# Calculated volume per atom, formation energy and band gap of crystals of space group P2/m

Listed: volume per atom, formation energy and band gap of 11 crystals of space group P2/m, computed with LAK in VASP 6.6.1.

```
crystal	volume per atom (Å³)	formation energy (eV/atom)	band gap (eV)
LuYF6	14.13	-4.54	7.826
LaLuF6	15.68	-4.50	7.157
LuScF6	12.81	-4.41	6.346
CsLuSeS	30.59	-1.99	2.431
BaCaMg4As4	25.72	-1.00	1.706
Cd4SiSnO8	12.25	-1.79	1.230
TiTaNb2Re4	16.38	-0.31	0.000
CoNi2RuSi8	13.50	-0.21	0.000
CoIr2RuSi8	14.58	-0.30	0.000
TaNbAs4	18.73	-0.47	0.000
ZrTiSi2	16.64	-0.44	0.000
```

A larger band gap mostly goes with a lower formation energy here. The trend is not followed by BaCaMg4As4 and Cd4SiSnO8. The band gap of BaCaMg4As4 is larger (1.706 eV, against 1.230 eV for Cd4SiSnO8), while the formation energy of BaCaMg4As4, at -1.00 eV/atom, is higher than the -1.79 eV/atom of Cd4SiSnO8. The 3 crystals that contain fluorine have a mean band gap of 7.110 eV, the others a mean of 0.671 eV. Whether each of these crystals can be made is not shown by such calculations, and some are known only on paper.